Results for point defects in crystals that contain titanium: maximum atomic spin moment and gap between filled and empty levels

Calculations with r2SCAN in the unnamed code give the maximum atomic spin moment and gap between filled and empty levels for each of the 11 point defects in crystals that contain titanium in the table. All crystal structures had first been relaxed with PBEsol, and the calculations start from these.

```
crystal    crystal structure                                                            defect  max. spin moment of an atom (μB)  gap between filled and empty levels (eV)
ZrTi3O8                   P2                                         P-doped, cell of 24 atoms                               0.2                                     0.046
HfTi3O8                   Cm                                                           4.17% N                               0.6                                     1.137
TiC              zinc blende                                 Ti interstitial, cell of 55 atoms                               0.4                                     0.000
Sc2TiSiO7                 Cm                                      Sc vacancy, cell of 32 atoms                               0.5                                     0.387
TiSiO4                    C2                                        Ga-doped, cell of 36 atoms                               0.1                                     0.000
Hf2TiVO8                  Pm                                         F-doped, cell of 24 atoms                               1.2                                     0.234
TiO2                    Imma  V-doped, +3% biaxial strain in the (100) plane, cell of 30 atoms                               0.8                                     0.570
Zr2HfTiO8              I-42m                                      Zr vacancy, cell of 23 atoms                               0.7                                     0.718
SrCaTi2O6              I-42m                                      Ca vacancy, cell of 39 atoms                               0.1                                     0.000
MgHfTiO5                Amm2                                        Ta-doped, cell of 48 atoms                               0.3                                     0.195
SrTiGeO5              P2_1/c                         O vacancy (site 4 of 5), cell of 31 atoms                               0.4                                     0.023
```

As a tendency, a larger maximum atomic spin moment goes with a larger gap between filled and empty levels. A few crystals may depart from it. The trend does not hold for F-doped Hf2TiVO8 and HfTi3O8 with 4.17% N. Although F-doped Hf2TiVO8 has the larger maximum atomic spin moment, 1.2 μB compared with 0.6 μB, its gap between filled and empty levels of 0.234 eV is smaller than that of HfTi3O8 with 4.17% N, 1.137 eV. A mean gap between filled and empty levels of 0.571 eV is found for the 4 crystals that contain hafnium, against 0.147 eV for the remaining ones.